### Calculated electron affinity and net spin moment per atom of single layers

The electron affinity and net spin moment per atom of 6 single layers are listed below. They were computed with VASP 6.6.1, using HSEsol. The structures used here come from an earlier relaxation with PBEsol.

| crystal | electron affinity (eV) | net moment per atom (μB) |
|---|---|---|
| NiI2O8 | 6.818 | 0.2 |
| TiMnCl6 | 5.313 | 0.6 |
| CuF2 | 5.253 | 0.3 |
| CrBr2Cl | 4.352 | 0.8 |
| CrI3 | 4.242 | 0.8 |
| NiCl2 | 4.082 | 0.7 |

The table shows an inverse link. A larger electron affinity mostly comes with a smaller net spin moment per atom. The tendency fails for CrBr2Cl and NiCl2. Of the two, CrBr2Cl has the larger electron affinity, with 4.352 eV against 4.082 eV. But the net spin moment per atom of CrBr2Cl is larger: 0.8 μB against 0.7 μB. The electron affinity averages 4.582 eV over the 3 crystals that contain chlorine. Over the rest it averages 5.438 eV.